The table lists the mean nearest-neighbour distance, formation energy and density of 7 crystals of space group I-4m2, calculated with MACE-MPA-0 in MACE 0.3.16.

| crystal | mean nearest-neighbour distance (Å) | formation energy (eV/atom) | density (g/cm³) |
|---|---|---|---|
| HfSiO4 | 1.843 | -3.089 | 6.5 |
| Ge5C | 2.253 | 0.340 | 5.5 |
| Ga3As2N | 2.261 | -0.178 | 5.4 |
| Al2GaAs2P | 2.433 | -0.480 | 3.7 |
| Ga2InSb2P | 2.589 | -0.166 | 5.2 |
| KNaHCl | 2.611 | -1.046 | 1.7 |
| MgCd2Te3 | 2.851 | -0.623 | 4.8 |

MgCd2Te3 has the largest mean nearest-neighbour distance in the table (2.851 Å), and HfSiO4 has the smallest mean nearest-neighbour distance (1.843 Å). Crystals with a larger mean nearest-neighbour distance tend to have a lower density. Compare Ga2InSb2P and Al2GaAs2P: mean nearest-neighbour distance 2.589 Å and 2.433 Å, density 5.2 g/cm³ and 3.7 g/cm³. Despite the larger mean nearest-neighbour distance, Ga2InSb2P has the higher density.